# Data on crystals of space group I4/mmm: density, volume per atom and maximum atomic spin moment

The following data cover 7 crystals of space group I4/mmm. Their density, volume per atom and maximum atomic spin moment were calculated with PBE, using VASP 6.6.1. The mean atomic mass requires no calculation, being determined by the formula.

\begin{tabular}{lrrrr}
\hline
crystal & mean atomic mass (u) & density (g/cm³) & volume per atom (Å³) & max. spin moment of an atom (μB) \\
\hline
GdNi2B2C & 51.38 & 7.7 & 11.044 & 6.760 \\
Co2Cu & 60.47 & 8.9 & 11.287 & 1.587 \\
FeCo2Pd2 & 77.31 & 9.9 & 13.028 & 2.706 \\
La2CrO4 & 56.26 & 6.9 & 13.494 & 2.296 \\
EuAl2Ga2 & 69.07 & 5.7 & 20.295 & 6.550 \\
EuAl4 & 51.98 & 4.1 & 21.070 & 6.542 \\
CsMn2Bi2 & 132.15 & 6.5 & 33.770 & 3.962 \\
\hline
\end{tabular}

At 33.770 Å³, the volume per atom of CsMn2Bi2 is the largest in the table. The volume per atom of GdNi2B2C, at 11.044 Å³, is the smallest. The densities and volumes per atom broadly run in opposite directions: crystals with a higher density mostly show a smaller volume per atom. One departure from the tendency involves FeCo2Pd2 and GdNi2B2C. Although FeCo2Pd2 has the higher density of the two, at 9.9 g/cm³ against 7.7 g/cm³, its volume per atom of 13.028 Å³ is larger than the 11.044 Å³ of GdNi2B2C. FeCo2Pd2 is denser than GdNi2B2C even though each of its atoms occupies more volume. Its atoms are heavier on average (77.31 u compared with 51.38 u), and as density is the mean atomic mass over the volume per atom, this is what decides it.